# Crystals that contain phosphorus: density, effective hole mass and effective electron mass

Here we report the density, effective hole mass and effective electron mass for 16 crystals that contain phosphorus, all calculated with PBE using VASP.

```
crystal        structure  density (g/cm³)  hole mass (mₑ)  electron mass (mₑ)
AlIn5P6               Pm            4.286           0.155               0.067
Al12SbAsP10         Amm2            2.643           0.396               0.306
YAl3P3N               Cm            2.896           0.491               0.488
Al8AsP7               Cm            2.488           0.329               0.321
AlGa3In2P6            Cm            3.990           0.202               0.098
Al5Sb2As2P          Imm2            3.653           0.309               0.355
Mg4Cd2P2ICl5      I4/mmm            3.541           0.480               0.192
YAl3P4                Cm            2.619           1.095               0.599
Ga8SbP7               Cm            4.256           0.189               0.091
Na3PSe4          P-42_1c            3.435           0.813               0.555
Mg3Zn3P4           P-43m            3.274           0.241               0.329
Ga2AsP            Pmn2_1            4.582           0.124               0.054
Ga4P3F3               C2            4.029           0.348               0.128
Al4AsP3       I2_12_12_1            2.664           0.319               0.331
Ga6AsP5             P3m1            4.211           0.218               0.179
B2PN                 R3m            3.119           0.304               0.407
```

The density ranges from 2.488 g/cm³ for Al8AsP7 to 4.582 g/cm³ for Ga2AsP. A higher density generally goes with a smaller effective electron mass in this table. Compare Na3PSe4 with Al8AsP7: Na3PSe4 has a higher density (3.435 g/cm³ against 2.488 g/cm³), and still its effective electron mass is larger (0.555 mₑ against 0.321 mₑ). The density of Al5Sb2As2P (3.653 g/cm³) is higher than that of Al12SbAsP10 (2.643 g/cm³), and still the effective electron mass of Al5Sb2As2P, 0.355 mₑ, is larger than the 0.306 mₑ of Al12SbAsP10. This pair also runs against the tendency. The 5 crystals that contain gallium have a mean density of 4.214 g/cm³. The others average 3.147 g/cm³. Nearly equal densities (2.619 g/cm³ for YAl3P4, 2.664 g/cm³ for Al4AsP3) go with clearly different effective electron masses (0.599 mₑ and 0.331 mₑ).

These results describe crystals that may or may not be made in practice, and some of them exist only on paper.